Calculated electron affinity, ionisation energy and band gap of films that contain phosphorus

The table covers 12 films that contain phosphorus. Each row gives electron affinity, ionisation energy and band gap as calculated with PBE, using GPAW 26.7.0. The geometries are those relaxed with PBEsol, a separate step with another method.

| crystal | crystal structure | film | electron affinity (eV) | ionisation energy (eV) | band gap (eV) |
|---|---|---|---|---|---|
| GaIn2AsP2(010) | Imm2 | 6.1 Å | 4.4 | 4.878 | 0.440 |
| Al2GaInP4(11-20) | P3m1 | 9.8 Å | 3.8 | 5.410 | 1.605 |
| Al6Sb3AsP2(010) | Cm | 12.4 Å | 4.1 | 4.751 | 0.625 |
| AlPO4(100) | I-4 | 10.1 Å | 4.1 | 8.047 | 3.908 |
| Al2GaAs2P(100) | Imm2 | 4.0 Å | 3.7 | 5.527 | 1.870 |
| Al2InAsP2(11-20) | P3m1 | 8.0 Å | 4.1 | 5.381 | 1.232 |
| Ga2InAsP2(010) | Imm2 | 18.0 Å | 4.4 | 5.005 | 0.625 |
| Al2GaP3(11-20) | P3m1 | 7.7 Å | 4.3 | 5.656 | 1.331 |
| AlGa2In3P6(100) | C2 | 12.0 Å | 4.0 | 5.302 | 1.300 |
| Mg3P2(11-20) | P-3m1 | 10.3 Å | 3.5 | 4.374 | 0.867 |
| In3Sb2P(11-20) | P3m1 | 8.9 Å | 3.7 | 4.614 | 0.955 |
| RbBa2PCl2(11-20) | P-6m2 | 6.7 Å | 2.0 | 2.426 | 0.390 |

- AlPO4(100) has the highest ionisation energy in the table, 8.047 eV, and RbBa2PCl2(11-20) the lowest, 2.426 eV.
- I see a tendency for the ionisation energy to be higher in crystals whose band gap is larger.
- Compare Mg3P2(11-20) with GaIn2AsP2(010). The band gap is 0.867 eV for Mg3P2(11-20) and 0.440 eV for GaIn2AsP2(010). The ionisation energy is 4.374 eV and 4.878 eV. So Mg3P2(11-20) has the larger band gap and yet the lower ionisation energy.
- Averaged over the crystals that contain aluminium, 7 in all, the ionisation energy is 5.725 eV. For the rest it is 4.259 eV.